### Calculated elastic constant C13, mean nearest-neighbour distance and elastic constant C12 of crystals of four elements

We used UPET with PET-OMAD-S to calculate the elastic constant C13, mean nearest-neighbour distance and elastic constant C12 of 9 crystals of four elements. The table shows the values.

```
crystal,C13 (GPa),mean nearest-neighbour distance (Å),C12 (GPa)
NaYZnN2 (I4mm),44.0,1.996,42.9
ZrHfAl4C5 (R3m),85.2,2.080,128.0
Al5As2PN2 (R3m),61.6,2.127,72.1
Cs2YAgI6 (P4/mmm),7.4,3.132,8.0
Na2Mg3P2S (P4/mmm),23.2,2.614,35.1
AlGa2AsP2 (P3m1),38.1,2.372,47.9
Zn4GaAuOs2 (R-3m),108.6,2.607,153.1
Cd8Te3Se4S (R3m),33.4,2.636,38.0
Mg3Hg4Se5S2 (R3m),36.5,2.563,41.0
```

The largest mean nearest-neighbour distance in the table is that of Cs2YAgI6, 3.132 Å. The smallest is that of NaYZnN2, 1.996 Å. In general, a higher elastic constant C13 goes with a smaller mean nearest-neighbour distance, with some exceptions. The tendency does not hold for Zn4GaAuOs2 and NaYZnN2. Although the elastic constant C13 of Zn4GaAuOs2 is higher (108.6 GPa against 44.0 GPa), its mean nearest-neighbour distance is larger (2.607 Å against 1.996 Å).